The table lists electron affinity, band gap and surface energy for 9 films with (100) faces. We compute every value with PBE, running CP2K 2026.2.

| crystal | crystal structure | film | electron affinity (eV) | band gap (eV) | surface energy (J/m²) |
|---|---|---|---|---|---|
| SrBrF(100) | P4/nmm | 10.4 Å | 1.770 | 4.167 | 0.45 |
| HfO2(100) | P4_2/nmc | 16.0 Å | 1.868 | 3.845 | 1.39 |
| Sr2ZrHfO6(100) | I4/m | 8.7 Å | 2.260 | 3.674 | 1.16 |
| Lu2Si3N4O3(100) | P-42_1m | 7.6 Å | 3.174 | 1.306 | 2.42 |
| ZnCd4Te5(100) | Imm2 | 4.6 Å | 3.225 | 2.206 | 0.16 |
| HfTiO4(100) | Pmn2_1 | 3.9 Å | 3.455 | 4.246 | 0.42 |
| Mg2Zn3O5(100) | C2/m | 10.2 Å | 4.014 | 1.189 | 0.98 |
| GaAlP2(100) | P-4m2 | 13.6 Å | 4.460 | 1.040 | 0.85 |
| CdHg4S5(100) | I-4m2 | 8.5 Å | 4.822 | 0.887 | 0.20 |

The table shows a clear tendency. Crystals whose band gap is larger mostly have an electron affinity that is smaller. Not every pair follows it. HfTiO4(100) has a band gap of 4.246 eV and Sr2ZrHfO6(100) one of 3.674 eV, but the electron affinity of HfTiO4(100) is 3.455 eV, which is larger than the 2.260 eV of Sr2ZrHfO6(100). Group the 3 crystals that contain hafnium together, and their mean electron affinity comes to 2.528 eV. The rest come to 3.578 eV. CdHg4S5(100) has the largest electron affinity in the table, 4.822 eV, and SrBrF(100) has the smallest, 1.770 eV.